For each of 15 films with (100) faces, the following table gives the surface energy and mean nearest-neighbour distance as calculated with SevenNet-0 in SevenNet 0.13.0.

| crystal | crystal structure | film | surface energy (J/m²) | mean nearest-neighbour distance (Å) |
|---|---|---|---|---|
| HfWTe8(100) | P422 | 19.8 Å | −0.016 | 2.8570 |
| GeSn(100) | Fmmm | 5.5 Å | 0.268 | 2.6656 |
| AlIn2Sb3(100) | I-4m2 | 9.1 Å | 0.341 | 2.7588 |
| In3SbAsP(100) | Imm2 | 8.9 Å | 0.364 | 2.6460 |
| Al5Ni(100) | Cmmm | 7.8 Å | 0.420 | 2.5700 |
| Al5As2N3(100) | I-4m2 | 3.5 Å | 0.547 | 2.0105 |
| VO2(100) | P4_2/mnm | 11.5 Å | 0.636 | 1.8500 |
| Al3As2P(100) | I-4m2 | 5.9 Å | 0.663 | 2.3857 |
| Co2SiGe(100) | P2_1 | 13.5 Å | 0.906 | 2.3270 |
| NiPtGe2(100) | Pmn2_1 | 5.5 Å | 0.955 | 2.4066 |
| KLaHf2O6(100) | I-42m | 8.5 Å | 1.043 | 2.1288 |
| IrO2(100) | rutile | 9.0 Å | 1.121 | 1.9480 |
| LiFeP(100) | P4/nmm | 7.3 Å | 1.171 | 2.3091 |
| ZrO2(100) | P4_2/nmc | 9.1 Å | 1.244 | 2.0914 |
| SiGeO4(100) | C2/m | 13.1 Å | 1.596 | 1.7857 |

In most cases, a higher surface energy goes together with a smaller mean nearest-neighbour distance. Compared with VO2(100), LiFeP(100) has a higher surface energy (1.171 J/m² vs. 0.636 J/m²) and still a larger mean nearest-neighbour distance (2.3091 Å vs. 1.8500 Å), contrary to the trend. The tendency is also broken by NiPtGe2(100) and Al5As2N3(100), since NiPtGe2(100), despite its higher surface energy (0.955 J/m², compared with 0.547 J/m² for Al5As2N3(100)), has a mean nearest-neighbour distance of 2.4066 Å, which is larger than the 2.0105 Å of Al5As2N3(100).